Calculated values only: electron affinity, ionisation energy, energy above the bulk and band gap of 7 sheets that contain oxygen, obtained with CP2K 2026.2 at the PBE+D3 level.

| crystal | form | electron affinity (eV) | ionisation energy (eV) | energy above the bulk (J/m²) | band gap (eV) |
|---|---|---|---|---|---|
| AlClO | 3 layers | 2.175 | 7.9 | 0.244 | 5.68 |
| PbO | single layer | 2.100 | 4.6 | 0.331 | 2.55 |
| AlHO2 | 2 layers | 0.947 | 5.8 | 1.169 | 4.86 |
| ZnSn2O3 | 2 layers | 3.009 | 4.2 | 0.172 | 1.22 |
| Bi2S2O | single layer | 4.184 | 5.2 | 0.675 | 0.99 |
| SnO | 4 layers | 3.787 | 4.3 | 0.442 | 0.47 |
| Ge2CO2 | 2 layers | 6.049 | 7.6 | 0.394 | 1.55 |

Between SnO (0.47 eV) and AlClO (5.68 eV) lies the whole spread of band gap in this table. In general, band gap and ionisation energy go up together here, with a few departures. PbO and Bi2S2O go against this: PbO has the larger band gap (2.55 eV against 0.99 eV), yet its ionisation energy is lower, 4.6 eV against 5.2 eV.